Below you will find 8 point defects in crystals that contain hafnium, each with its substitution energy, maximum gap near the Fermi level and change in volume per atom. These numbers were calculated, not measured: the method is rev-vdW-DF2, and the program is VASP.

| crystal | crystal structure | defect | substitution energy (eV) | max. gap near the Fermi level (eV) | change in volume (%) |
|---|---|---|---|---|---|
| ZrHf3Se5S3 | Cm | Cl-doped, cell of 24 atoms | -0.711 | 0.4 | -0.995 |
| ZrHf3Se8 | P2/m | S-doped, cell of 24 atoms | -0.558 | 0.3 | -0.663 |
| ZrHfS4 | P-3m1 | Cl-doped, cell of 24 atoms | -0.315 | 0.8 | -0.200 |
| HfSnS4 | P3m1 | Zr-doped, cell of 24 atoms | 0.051 | 1.0 | 0.241 |
| Hf2Se3S | Pm | Te-doped, cell of 24 atoms | 0.876 | 0.3 | 1.802 |
| HfS2 | CdI2 type | Te-doped, cell of 27 atoms | 1.561 | 0.7 | 3.143 |
| HfTiS4 | P3m1 | In-doped, cell of 24 atoms | 3.625 | 0.4 | 1.689 |
| Zr2HfS6 | P-3m1 | Bi-doped, cell of 36 atoms | 5.046 | 0.7 | 1.445 |

The substitution energy runs from -0.711 eV for Cl-doped ZrHf3Se5S3 up to 5.046 eV for Bi-doped Zr2HfS6. There is a tendency here: a larger change in volume per atom usually goes along with a higher substitution energy.

The trend is not followed by Te-doped Hf2Se3S and Bi-doped Zr2HfS6. The change in volume per atom of Te-doped Hf2Se3S is larger (1.802 %, against 1.445 % for Bi-doped Zr2HfS6), while the substitution energy of Te-doped Hf2Se3S, at 0.876 eV, is lower than the 5.046 eV of Bi-doped Zr2HfS6. The 3 crystals that contain selenium have a mean substitution energy of -0.131 eV. For the others, the mean is 1.994 eV.